The following table contains calculated values: the Debye temperature and elastic constant C44 of 15 crystals of space group P6/mmm, obtained with PET-OMat-S in UPET.

| crystal | elastic Debye temperature (K) | C44 (GPa) |
|---|---|---|
| CaLi9Co2 | 294 | 6 |
| BaTiGa4 | 251 | 38 |
| LuCu5 | 298 | 41 |
| Hf | 233 | 41 |
| CaZn2Pd3 | 304 | 44 |
| LaCu3Pt2 | 260 | 48 |
| Al2Mo | 486 | 53 |
| LaPd3Pt2 | 248 | 54 |
| Fe3Ge2Pb | 345 | 57 |
| CoSn | 347 | 64 |
| LaYAl4Rh6 | 390 | 68 |
| LaRu3Sn2 | 297 | 71 |
| ThRu3Si2 | 419 | 102 |
| WB2 | 479 | 108 |
| ZrTi3B8 | 1079 | 241 |

On the whole, the crystals with the higher Debye temperature are also those with the higher elastic constant C44. Compare Al2Mo with LaRu3Sn2. The Debye temperature is higher for Al2Mo (486 K, against 297 K), while the elastic constant C44 of Al2Mo is lower (53 GPa, against 71 GPa).